**Surface energy and work function of films with (111) faces that contain palladium, calculated values**

For this sheet I ran PBEsol calculations in GPAW 26.7.0 on 9 films with (111) faces that contain palladium. The table gives the resulting surface energy and work function.

\begin{tabular}{lrrrr}
\hline
crystal & crystal structure & film & surface energy (J/m²) & work function (eV) \\
\hline
Mg3Pd(111) & Cu3Au type & 7.2 Å & 0.91 & 4.015 \\
LaPd3(111) & Cu3Au type & 7.2 Å & 1.34 & 3.708 \\
Pd3Sn(111) & Cu3Au type & 13.8 Å & 1.43 & 4.892 \\
MgPd3(111) & Cu3Au type & 9.0 Å & 1.45 & 4.629 \\
AuPd3(111) & Cu3Au type & 9.1 Å & 1.51 & 5.432 \\
Cu3Pd(111) & Cu3Au type & 10.6 Å & 1.60 & 4.997 \\
Pd(111) & fcc & 8.9 Å & 1.71 & 5.369 \\
FePd3(111) & Cu3Au type & 4.4 Å & 1.74 & 5.137 \\
TiPd3(111) & Cu3Au type & 4.5 Å & 1.86 & 5.068 \\
\hline
\end{tabular}

Crystals with a larger work function mostly have a higher surface energy as well. The tendency does not hold for AuPd3(111) and TiPd3(111): although the work function of AuPd3(111) (5.432 eV) is larger than that of TiPd3(111) (5.068 eV), the surface energy of AuPd3(111) (1.51 J/m²) is lower than that of TiPd3(111) (1.86 J/m²). The surface energy is highest for TiPd3(111), with 1.86 J/m², and lowest for Mg3Pd(111), with 0.91 J/m².